Here are 9 sheets that contain bromine. The band gap and layer spacing in each row come from LDA calculations run in CP2K.

| crystal | form | band gap (eV) | layer spacing (Å) |
|---|---|---|---|
| CrBr3 | 2 layers | 1.3 | 5.9250 |
| CdBr2 | parallel, Br over Cd | 3.0 | 6.1121 |
| MoAsBr | 4 layers | 0.0 | 6.4298 |
| ZrAsBr | parallel, As over Br | 1.2 | 6.6711 |
| LaBr2 | 4 layers | 0.0 | 6.6887 |
| Ag2IBr | parallel, I over a hollow | 1.1 | 6.9072 |
| Hg2PBr | 3 layers | 0.0 | 7.1640 |
| TiBrO | 2 layers | 0.0 | 7.7100 |
| ZrTiBr2 | turned 180°, Br over Ti | 0.0 | 9.1925 |

Crystals with a larger layer spacing mostly have a smaller band gap. MoAsBr and Ag2IBr are one counterexample. The layer spacing of Ag2IBr (6.9072 Å) is larger than that of MoAsBr (6.4298 Å), but the band gap of Ag2IBr (1.1 eV) is larger than that of MoAsBr (0.0 eV). The layer spacing ranges from 5.9250 Å for CrBr3 up to 9.1925 Å for ZrTiBr2.